The band gap, lattice parameter a and density of 8 crystals with the zinc-blende structure were calculated with PBE+SOC. The program was VASP 6.6.1. The results are in the table.

\begin{tabular}{lrrr}
\hline
crystal & band gap (eV) & a (Å) & density (g/cm³) \\
\hline
InSb & 0.000 & 6.6385 & 5.37 \\
InAs & 0.000 & 6.1880 & 5.32 \\
InP & 0.419 & 5.9563 & 4.58 \\
AlAs & 1.404 & 5.7330 & 3.59 \\
SiGe & 0.558 & 5.6139 & 3.78 \\
GaP & 1.551 & 5.5057 & 4.01 \\
AlP & 1.609 & 5.5056 & 2.31 \\
BP & 1.229 & 4.5463 & 2.95 \\
\hline
\end{tabular}

The mean band gap is 0.140 eV for the 3 crystals that contain indium. For the others it is 1.270 eV. The density and the band gap mostly move in opposite ways. A crystal with a higher density usually has a smaller band gap. Not every pair follows the trend. Take GaP and BP, with a density of 4.01 g/cm³ and 2.95 g/cm³. The band gap values are 1.551 eV and 1.229 eV. So the band gap of GaP is larger, against the trend.